Here we turn to 12 crystals of space group Pm-3m that contain selenium, whose lattice parameter a and Young's modulus were calculated with MACE-MPA-0. All calculations were made in MACE, and the table below sets out the results.

```
crystal	a (Å)	Young's modulus (GPa)
Ba4TeSe3	6.7798	53.18
Pb4SeS3	6.0771	61.40
ZnPb3Se4	6.0533	56.08
MgSn3Se4	5.9409	52.03
Y3BiSe4	5.8876	38.12
AlIn3Se4	5.8351	46.08
Ca4Se3O	5.7619	85.92
Cd4Se3S	5.6876	71.94
Mg3SnSe4	5.6831	72.41
Zn3PbSe4	5.6235	80.55
Cd4SeS3	5.5682	78.90
Ca4SeO3	5.2328	135.99
```

- The Young's modulus spans a range from 38.12 GPa for Y3BiSe4 up to 135.99 GPa for Ca4SeO3.
- A higher Young's modulus mostly goes together with a smaller lattice parameter a in this table, although some crystals depart from this.
- Exceptions exist, and Pb4SeS3 and AlIn3Se4 provide one. Although Pb4SeS3 has the higher Young's modulus of the two, 61.40 GPa against 46.08 GPa, its lattice parameter a of 6.0771 Å is larger than that of AlIn3Se4, 5.8351 Å.